The table below lists the density, lattice parameter c and band gap of 6 crystals of space group Pbcn that contain oxygen, as calculated with r2SCAN+rVV10 in the unnamed plane-wave code.

| crystal | density (g/cm³) | c (Å) | band gap (eV) |
|---|---|---|---|
| CO2 | 1.8 | 5.65 | 7.3 |
| Y2O3 | 5.4 | 5.86 | 4.9 |
| NbAlO4 | 5.1 | 4.75 | 3.2 |
| TiO2 | 4.4 | 4.89 | 3.1 |
| In2O3 | 7.5 | 5.60 | 1.6 |
| PbO2 | 9.8 | 5.45 | 0.0 |

The largest band gap in the table was that of CO2 (7.3 eV), and the smallest was that of PbO2 (0.0 eV). Crystals with a larger band gap tended to have a lower density. Compared with TiO2, Y2O3 had a larger band gap, 4.9 eV against 3.1 eV, and yet a higher density, 5.4 g/cm³ against 4.4 g/cm³, contrary to the tendency.